## A look at the outward shift of the neighbours, maximum shift of a host atom and density of states near the Fermi level of silicon vacancies

For this comparison I took 10 silicon vacancies and calculated their outward shift of the neighbours, maximum shift of a host atom and density of states near the Fermi level with PBE, using VASP.

```
crystal      crystal structure                                       defect  mean outward shift of neighbours (Å)  max. shift of a host atom (Å)  DOS within 0.4 eV of the Fermi level (states/eV per atom)
Si4GeSn2C5                P3m1   Si vacancy (site 1 of 4), cell of 35 atoms                                  0.09                          0.387                                                       0.12
CoSi2                 fluorite                 Si vacancy, cell of 23 atoms                                 -0.01                          0.013                                                       0.45
Ti3Co3Si2Ge              P-62m                 Si vacancy, cell of 26 atoms                                 -0.11                          0.216                                                       0.74
Cr3Si                    Pm-3n                 Si vacancy, cell of 31 atoms                                 -0.05                          0.054                                                       0.71
Si7C3                      R3m   Si vacancy (site 7 of 7), cell of 29 atoms                                 -0.03                          2.072                                                       0.19
MoSi2C3                   P3m1   Si vacancy (site 2 of 2), cell of 23 atoms                                  0.21                          0.256                                                       0.31
PdPt2IrSi4                  Pm   Si vacancy (site 1 of 4), cell of 31 atoms                                  0.01                          0.112                                                       0.27
Si7C                     P-43m   Si vacancy (next to 1 C), cell of 31 atoms                                  0.41                          0.413                                                       0.22
Si3Ge5Sn2                  R3m  Si vacancy (next to 4 Ge), cell of 29 atoms                                 -0.27                          0.502                                                       0.24
Si11C                       Pm  Si vacancy (site 8 of 11), cell of 23 atoms                                  0.22                          0.730                                                       0.08
```

- The Si vacancy in Ti3Co3Si2Ge has the highest density of states near the Fermi level here (0.74 states/eV per atom), while the Si vacancy in Si11C sits at the other end with 0.08 states/eV per atom.
- I see a general tendency for the maximum shift of a host atom to be smaller when the density of states near the Fermi level is higher. It is a tendency, not a law.
- The tendency does not hold for the Si vacancy in Ti3Co3Si2Ge compared with the Si vacancy in CoSi2. Although the density of states near the Fermi level of the Si vacancy in Ti3Co3Si2Ge is higher (0.74 states/eV per atom against 0.45 states/eV per atom), its maximum shift of a host atom, 0.216 Å, is larger than the 0.013 Å of the Si vacancy in CoSi2.
- A second exception involves the Si vacancy in Si3Ge5Sn2 and the Si vacancy in Si4GeSn2C5: the Si vacancy in Si3Ge5Sn2 has the higher density of states near the Fermi level (0.24 states/eV per atom against 0.12 states/eV per atom), yet its maximum shift of a host atom of 0.502 Å is larger than the 0.387 Å of the Si vacancy in Si4GeSn2C5.
- Splitting the table in two, I get a mean density of states near the Fermi level of 0.18 states/eV per atom for the 5 crystals that contain carbon and of 0.48 states/eV per atom for the rest.